# Computed formation energy, volume per atom and density of crystals of space group C222_1

This table holds formation energy, volume per atom and density of 10 crystals of space group C222_1. None of it is measured. I calculated everything with SevenNet-0 in SevenNet 0.13.0. The mean atomic mass follows from the formula alone.

| crystal | formation energy (eV/atom) | mean atomic mass (u) | volume per atom (Å³) | density (g/cm³) |
|---|---|---|---|---|
| TiO2 | −3.0403 | 26.62 | 24.74 | 1.787 |
| TiSiO4 | −2.9428 | 23.32 | 19.48 | 1.989 |
| SiO2 | −2.8432 | 20.03 | 15.80 | 2.105 |
| AlPO4 | −2.7031 | 20.33 | 15.82 | 2.133 |
| ZrSiO4 | −2.9551 | 30.55 | 21.62 | 2.346 |
| HfSiO4 | −3.0682 | 45.10 | 21.53 | 3.478 |
| SnO2 | −1.3137 | 50.24 | 23.71 | 3.518 |
| AlGaIn3P5 | −0.3285 | 59.60 | 23.98 | 4.128 |
| Ba2Si3Ge | −0.4345 | 71.92 | 27.00 | 4.423 |
| SiPbO4 | −1.6801 | 49.88 | 18.60 | 4.453 |

Where the volume per atom is larger, the mean atomic mass is mostly higher as well. TiO2 and SiPbO4 go against this. TiO2 has the larger volume per atom (24.74 Å³ against 18.60 Å³), yet its mean atomic mass is lower: 26.62 u against 49.88 u. Of all entries, Ba2Si3Ge has the largest volume per atom (27.00 Å³) and SiO2 the smallest (15.80 Å³). TiSiO4 19.48 Å³, ZrSiO4 21.62 Å³, HfSiO4 21.53 Å³: one element moves down the periodic table, and the volume per atom goes up and down.